Calculated values of the maximum shift of a host atom and maximum gap near the Fermi level are reported here for 17 point defects in crystals that contain silicon. All calculations were carried out in VASP 6.6.1 at the PBE level.

| crystal | crystal structure | defect | max. shift of a host atom (Å) | max. gap near the Fermi level (eV) |
|---|---|---|---|---|
| Si3N4 | P6_3/m | Si vacancy, cell of 27 atoms | 0.196 | 3.372 |
| SiC | P6_3mc | C vacancy (site 1 of 2), cell of 31 atoms | 0.060 | 0.856 |
| Si3SnC4 | R3m | O interstitial, cell of 33 atoms | 0.395 | 0.264 |
| TiSi5C6 | P3m1 | Si vacancy (site 1 of 5), cell of 47 atoms | 0.360 | 0.659 |
| MgSiAs2 | I-42d | Li interstitial, cell of 33 atoms | 0.189 | 1.128 |
| SiO2 | Cm | O vacancy (site 13 of 14), cell of 35 atoms | 0.303 | 5.297 |
| Si4SN4O | Cm | N vacancy (site 2 of 2), cell of 29 atoms | 0.272 | 1.321 |
| SiGeO4 | P2_12_12 | O vacancy (next to 1 Ge and 2 Si), cell of 23 atoms | 0.516 | 2.686 |
| YTaSi2O8 | I-4m2 | O vacancy (site 2 of 2), cell of 35 atoms | 0.243 | 1.567 |
| TiSiO4 | F-43m | Ti vacancy, cell of 23 atoms | 0.759 | 2.658 |
| HfSi2SnO8 | Cmm2 | H interstitial, cell of 25 atoms | 0.262 | 2.314 |
| Si2Ge3SnN8 | Pm | Ge vacancy (site 1 of 3), cell of 27 atoms | 0.326 | 1.061 |
| Si3Ge3N8 | R3 | N vacancy (next to 2 Ge and 1 Si), cell of 27 atoms | 0.276 | 0.873 |
| NaTiSi2O6 | C2/c | O vacancy (site 2 of 3), cell of 39 atoms | 0.220 | 1.515 |
| Si6GeC5 | P31m | C vacancy (site 2 of 2), cell of 35 atoms | 0.199 | 0.381 |
| Si | diamond | F interstitial, cell of 33 atoms | 0.596 | 0.438 |
| Si5Ge2 | R-3m | Ge-on-Si antisite (site 2 of 5), cell of 42 atoms | 0.049 | 0.565 |

No clear relation between the maximum shift of a host atom and the maximum gap near the Fermi level is seen in this table. The maximum shift of a host atom of the Si vacancy in Si3N4, 0.196 Å, is close to that of the C vacancy in Si6GeC5, 0.199 Å. The maximum gap near the Fermi level, however, is 3.372 eV for the Si vacancy in Si3N4 and 0.381 eV for the C vacancy in Si6GeC5.